The table below lists the work function, mean nearest-neighbour distance and density of states near the Fermi level of 8 films with (311) faces, all calculated with PBEsol in the unnamed code.

```json
[
  {"crystal": "Ni9Si16Sn2(311)", "crystal structure": "–", "film": "15 Å, Sn at the surface", "work function (eV)": 4.379, "mean nearest-neighbour distance (Å)": 2.2935, "DOS within 0.2 eV of the Fermi level (states/eV per atom)": 0.2},
  {"crystal": "Ag(311)", "crystal structure": "–", "film": "10 Å, Ag at the surface", "work function (eV)": 4.292, "mean nearest-neighbour distance (Å)": 2.8035, "DOS within 0.2 eV of the Fermi level (states/eV per atom)": 0.3},
  {"crystal": "NiSi2(311)", "crystal structure": "fluorite", "film": "9.8 Å", "work function (eV)": 5.008, "mean nearest-neighbour distance (Å)": 2.2860, "DOS within 0.2 eV of the Fermi level (states/eV per atom)": 0.3},
  {"crystal": "Al2Ni9Si16(311)", "crystal structure": "–", "film": "15 Å, Al at the surface", "work function (eV)": 4.766, "mean nearest-neighbour distance (Å)": 2.2855, "DOS within 0.2 eV of the Fermi level (states/eV per atom)": 0.3},
  {"crystal": "AlAg3(311)", "crystal structure": "–", "film": "10 Å, Al at the surface", "work function (eV)": 4.412, "mean nearest-neighbour distance (Å)": 2.6569, "DOS within 0.2 eV of the Fermi level (states/eV per atom)": 0.4},
  {"crystal": "Ag3Pd(311)", "crystal structure": "–", "film": "10 Å, Pd at the surface", "work function (eV)": 4.907, "mean nearest-neighbour distance (Å)": 2.7370, "DOS within 0.2 eV of the Fermi level (states/eV per atom)": 0.4},
  {"crystal": "Ir(311)", "crystal structure": "fcc", "film": "13.9 Å", "work function (eV)": 5.368, "mean nearest-neighbour distance (Å)": 2.6374, "DOS within 0.2 eV of the Fermi level (states/eV per atom)": 1.1},
  {"crystal": "Pd(311)", "crystal structure": "fcc", "film": "5.8 Å", "work function (eV)": 5.056, "mean nearest-neighbour distance (Å)": 2.6666, "DOS within 0.2 eV of the Fermi level (states/eV per atom)": 2.1}
]
```

Of the crystals in the table, Pd(311) has the highest density of states near the Fermi level (2.1 states/eV per atom) and Ni9Si16Sn2(311) has the lowest density of states near the Fermi level (0.2 states/eV per atom). Broadly speaking, the work function and the density of states near the Fermi level rise together, though there are some exceptions. NiSi2(311) goes against this. Its work function is larger than that of AlAg3(311) (5.008 eV against 4.412 eV), yet its density of states near the Fermi level is lower (0.3 states/eV per atom against 0.4 states/eV per atom). Taking the 3 crystals that contain silicon on their own gives a mean density of states near the Fermi level of 0.3 states/eV per atom, while the rest of the table averages 0.9 states/eV per atom.